### The mean nearest-neighbour distance and formation energy of crystals of space group P-6m2

Here are 11 crystals of space group P-6m2, each with its mean nearest-neighbour distance and formation energy as calculated by PBEsol. The calculations were run in VASP 6.6.1.

<table>
<tr><th>crystal</th><th>mean nearest-neighbour distance (Å)</th><th>formation energy (eV/atom)</th></tr>
<tr><td>Li2TiMoO4</td><td>2.048</td><td>-2.30</td></tr>
<tr><td>Ga2CuAuO4</td><td>1.948</td><td>-1.33</td></tr>
<tr><td>LiNbS2</td><td>2.464</td><td>-1.14</td></tr>
<tr><td>Nb4As2O</td><td>2.301</td><td>-0.74</td></tr>
<tr><td>HfAlWC</td><td>2.335</td><td>-0.42</td></tr>
<tr><td>V4Ge3SnH4</td><td>2.070</td><td>-0.20</td></tr>
<tr><td>TaCo4Mo</td><td>2.436</td><td>-0.15</td></tr>
<tr><td>Al3Cu</td><td>2.636</td><td>-0.02</td></tr>
<tr><td>RhRu7</td><td>2.625</td><td>-0.01</td></tr>
<tr><td>CuAg2Sn</td><td>2.759</td><td>0.15</td></tr>
<tr><td>Ag2Pb2TeC</td><td>2.694</td><td>0.78</td></tr>
</table>

The mean nearest-neighbour distance and the formation energy are broadly linked, in that crystals with a larger mean nearest-neighbour distance mostly show a higher formation energy. Compare LiNbS2 and V4Ge3SnH4: the mean nearest-neighbour distance is larger for LiNbS2 (2.464 Å, against 2.070 Å), while the formation energy is lower (-1.14 eV/atom, against -0.20 eV/atom). Although Li2TiMoO4 and V4Ge3SnH4 share almost the same mean nearest-neighbour distance, 2.048 Å and 2.070 Å, the formation energy of Li2TiMoO4 is -2.30 eV/atom and that of V4Ge3SnH4 is -0.20 eV/atom.

A calculation of this sort does not reveal whether all of these crystals can be synthesised. Several may exist only on paper.